For 13 point defects in crystals that contain oxygen, we calculated the maximum atomic spin moment and maximum gap near the Fermi level with PBEsol, running SIESTA. Here is what came out. For the geometry, we relied on structures relaxed earlier with LDA.

```
crystal    crystal structure                                                                   defect  max. spin moment of an atom (μB)  max. gap near the Fermi level (eV)
Si3GeO8                   C2                               Si vacancy (site 2 of 2), cell of 23 atoms                              0.97                                2.63
HfGeO4                  Cmmm                                             Ge vacancy, cell of 23 atoms                              0.84                                2.63
SnO2                  rutile                           12.5% N, +3% biaxial strain in the (001) plane                              0.77                                0.64
BaSrTi2O6                 Cm                               Ti vacancy (site 1 of 2), cell of 29 atoms                              0.74                                1.70
ZrO2                P4_2/nmc                                             Zr vacancy, cell of 23 atoms                              0.60                                3.29
ZrHfO4                 P-4m2   Zr vacancy, −0.75% biaxial strain in the (001) plane, cell of 23 atoms                              0.59                                3.22
Zr3HfO8                 Pmm2                                                N-doped, cell of 24 atoms                              0.52                                2.64
Al3GaO6                   R3                                               Zr-doped, cell of 40 atoms                              0.52                                4.68
La2O3                   C2/m  La vacancy, −2.4% biaxial strain in the (10-10) plane, cell of 29 atoms                              0.30                                3.66
ScAlO3                   R3c                                               Sn-doped, cell of 40 atoms                              0.29                                3.48
MgZnO2                  P3m1   Zn vacancy, +1.5% biaxial strain in the (0001) plane, cell of 35 atoms                              0.28                                2.10
Si3SnO8                 Cmmm                                                B-doped, cell of 24 atoms                              0.28                                2.86
CsKO            half-Heusler                                              K vacancy, cell of 47 atoms                              0.07                                1.95
```

Put side by side, the maximum gap near the Fermi level and maximum atomic spin moment values show no clear pattern. The maximum gap near the Fermi level ranges from 0.64 eV for SnO2 with 12.5% N up to 4.68 eV for Zr-doped Al3GaO6. The Si vacancy in Si3GeO8 and N-doped Zr3HfO8 have almost the same maximum gap near the Fermi level (2.63 eV and 2.64 eV), but their maximum atomic spin moment differs clearly, 0.97 μB against 0.52 μB.